This table holds the volume per atom and density for 15 crystals that contain aluminium. None of it is measured: the numbers were computed with PBE, using CP2K 2026.2. The mean atomic mass column is taken from the formula, not from any of the runs.

| crystal | structure | volume per atom (Å³) | density (g/cm³) | mean atomic mass (u) |
|---|---|---|---|---|
| Al2CoIr | P2_1 | 13.3 | 9.52 | 76.3 |
| ZrHfAlN3 | P3m1 | 10.9 | 8.57 | 56.5 |
| TiAl3CuPt | Amm2 | 14.8 | 7.24 | 64.6 |
| Nb5Al2C3 | R-3m | 14.1 | 6.53 | 55.5 |
| Al9Ir2 | P2_1/c | 16.4 | 5.77 | 57.0 |
| AlInCu2O4 | C2/m | 12.4 | 5.58 | 41.6 |
| Al3NiCu | I4mm | 13.6 | 4.95 | 40.6 |
| Al3Ga2InN6 | P31m | 11.9 | 4.87 | 34.9 |
| AlInBAs3 | Imm2 | 22.0 | 4.75 | 62.9 |
| Al2InN3 | P6_3mc | 12.4 | 4.70 | 35.1 |
| Al2InBN4 | Cm | 10.6 | 4.60 | 29.5 |
| AlGa5Sb3P3 | P3m1 | 25.4 | 4.54 | 69.5 |
| NaLiAlCoO4 | Cm | 9.1 | 4.10 | 22.5 |
| NbAl3O7 | Cmmm | 10.6 | 4.05 | 26.0 |
| NbAl2 | fluorite | 20.4 | 3.98 | 49.0 |

Crystals with a higher mean atomic mass tend to have a larger volume per atom as well, though this is a tendency and not a strict rule. Take Al2CoIr (mean atomic mass 76.3 u, volume per atom 13.3 Å³) and NbAl2 (mean atomic mass 49.0 u, volume per atom 20.4 Å³). The first has the higher mean atomic mass, but its volume per atom is smaller, which goes against the trend. For the 3 entries that contain oxygen, the mean volume per atom comes to 10.7 Å³. For all other entries it is 15.5 Å³. Of all the entries, AlGa5Sb3P3 has the largest volume per atom, at 25.4 Å³, and NaLiAlCoO4 has the smallest, at 9.1 Å³.

A calculation like this cannot show whether each crystal can be made, and a few of them are known only on paper.